### Table of band gaps for crystals that contain aluminium

For 8 crystals that contain aluminium, the band gaps were calculated with PBEsol+D3 in GPAW 26.7.0 and are given in the table. The geometries come from a prior relaxation with LDA. Unlike the other columns, the mean atomic mass needs no calculation beyond the formula.

| crystal | mean atomic mass (u) | band gap (eV) |
|---|---|---|
| AlGaIn2As2P2 (Pmm2) | 67.3 | 0.862 |
| Al4GaSb5 (Imm2) | 78.6 | 0.981 |
| Al2GaN3 (P6_3mc) | 27.6 | 3.407 |
| AlInSbAs (P3m1) | 84.6 | 0.000 |
| Al4GaP5 (Imm2) | 33.3 | 1.414 |
| Al4GaAs5 (Imm2) | 55.2 | 1.295 |
| Al2GaP3 (P3m1) | 36.1 | 1.429 |
| InAlN2 (P3m1) | 42.5 | 1.025 |

Of all entries, Al2GaN3 has the largest band gap, at 3.407 eV, and AlInSbAs the smallest, at 0.000 eV. The tendency is clear but not strict: a higher mean atomic mass usually means a smaller band gap. Compare Al4GaSb5 with AlGaIn2As2P2: mean atomic mass 78.6 u against 67.3 u, band gap 0.981 eV against 0.862 eV. The mean atomic mass of Al4GaSb5 is higher, yet its band gap is larger. Band gap drops steadily down the group: Al4GaP5 1.414 eV, Al4GaAs5 1.295 eV, Al4GaSb5 0.981 eV.